For each of 18 point defects in crystals that contain zirconium, we calculated the distance to the site's neighbours and change in volume per atom with SevenNet-0, using SevenNet.

```
crystal      crystal structure                                           defect  mean distance to neighbours (Å)  change in volume (%)
Ba2ZrTiO6                Fm-3m                       Cl-doped, cell of 40 atoms                            2.404                   4.1
ZrHfTi2Si4                  Pm                                           25% In                            2.843                   8.5
ZrTiN2                    R-3m                                          14.3% V                            2.182                  −0.5
BaZrO3        cubic perovskite                                         14.3% Fe                            2.076                  −1.6
Zr2TiGeO8                 Pmmm                        F-doped, cell of 36 atoms                            2.308                   1.1
Zr2Sn2Se3S5                 Cm                        P-doped, cell of 24 atoms                            2.593                   0.1
Zr3Hf2O10               I4/mmm                                            10% N                            2.256                   1.2
ZrWC2                    P-6m2                                         11.1% Hf                            2.354                  −0.2
Zr2SiGe                 P2_1/m                                         6.25% Nb                            2.807                  −0.8
Zr3HfN4                   C2/m                                            25% C                            2.304                   1.9
ZrHfN2                   P-6m2                                          5.56% C                            2.287                   0.4
Zr2Hf2CN3                  R3m                        O-doped, cell of 32 atoms                            2.373                   0.0
Zr3Ag                   P4/mmm  4.17% Sc, −1% biaxial strain in the (001) plane                            3.127                   0.3
Rb2Zr3OF12                R-3m                        K-doped, cell of 36 atoms                            2.841                  −1.3
ZrV2               cubic Laves                       Mn-doped, cell of 24 atoms                            2.518                  −0.5
ZrHfC2                    R-3m                        B-doped, cell of 28 atoms                            2.408                   0.7
Zr3CN2                    C2/m                        P-doped, cell of 24 atoms                            2.474                   3.2
ZrTaC2                    R-3m                                            25% W                            2.247                  −0.7
```

The distance to the site's neighbours and the change in volume per atom appear to vary independently here. Although the distance to the site's neighbours of Cl-doped Ba2ZrTiO6 (2.404 Å) is close to that of O-doped Zr2Hf2CN3 (2.373 Å), their change in volume per atom differs clearly, at 4.1 % and 0.0 %.